### Results for crystals of two elements: formation energies

The following table gives calculated values for 7 crystals of two elements: the formation energies, obtained with PBE+D3(BJ) in the unnamed plane-wave code. The mean atomic mass is simply worked out from the formula, not obtained from the calculations.

\begin{tabular}{lrr}
\hline
crystal & formation energy (eV/atom) & mean atomic mass (u) \\
\hline
SrO (zinc blende) & -2.66 & 51.81 \\
MoPt2 (Immm) & -0.39 & 162.04 \\
CaO (CsCl type) & -2.64 & 28.04 \\
PbTe (zinc blende) & -0.08 & 167.40 \\
PbSe (Cmcm) & -0.52 & 143.09 \\
PbSe (zinc blende) & -0.29 & 143.09 \\
CoGe (C2/m) & -0.27 & 65.78 \\
\hline
\end{tabular}

As a tendency, a higher mean atomic mass goes with a higher formation energy. A few crystals may depart from it. The trend does not hold for MoPt2 and CoGe. Although MoPt2 has the higher mean atomic mass, 162.04 u compared with 65.78 u, its formation energy of -0.39 eV/atom is lower than that of CoGe, -0.27 eV/atom. If we take only the 3 crystals that contain lead, the mean formation energy is -0.30 eV/atom. The crystals outside this group give a mean of -1.49 eV/atom.